## Crystals of three elements, calculated minimum direct gap, bulk modulus and mean nearest-neighbour distance

Entries: 9 crystals of three elements. For each, minimum direct gap, bulk modulus and mean nearest-neighbour distance as calculated with GFN1-xTB (tblite 0.8.0).

| crystal | minimum direct gap (eV) | bulk modulus (GPa) | mean nearest-neighbour distance (Å) |
|---|---|---|---|
| Cu2ICl (Pmc2_1) | 2.14 | 55.0 | 2.477 |
| Cu2ICl (R-3m) | 1.00 | 73.7 | 2.697 |
| AlB3P4 (P-4m2) | 1.10 | 127.4 | 2.067 |
| Si2PbN4 (Cc) | 1.64 | 145.4 | 1.798 |
| HfSi4C5 (P3m1) | 1.36 | 170.6 | 1.952 |
| TiSi3C4 (P-4m2) | 0.92 | 184.8 | 1.920 |
| Si5PbC6 (P31m) | 3.06 | 185.9 | 1.951 |
| HfSi5N8 (F-43m) | 2.35 | 207.4 | 1.891 |
| Si5PbN8 (R-3m) | 1.90 | 209.7 | 1.874 |

The highest bulk modulus belongs to Si5PbN8 (209.7 GPa) and the lowest to Cu2ICl (Pmc2_1) (55.0 GPa). In most rows a larger mean nearest-neighbour distance goes with a lower bulk modulus. Si5PbC6 vs Si2PbN4: the mean nearest-neighbour distance of Si5PbC6 is larger (1.951 Å vs 1.798 Å), its bulk modulus higher (185.9 GPa vs 145.4 GPa). Contrary to the trend.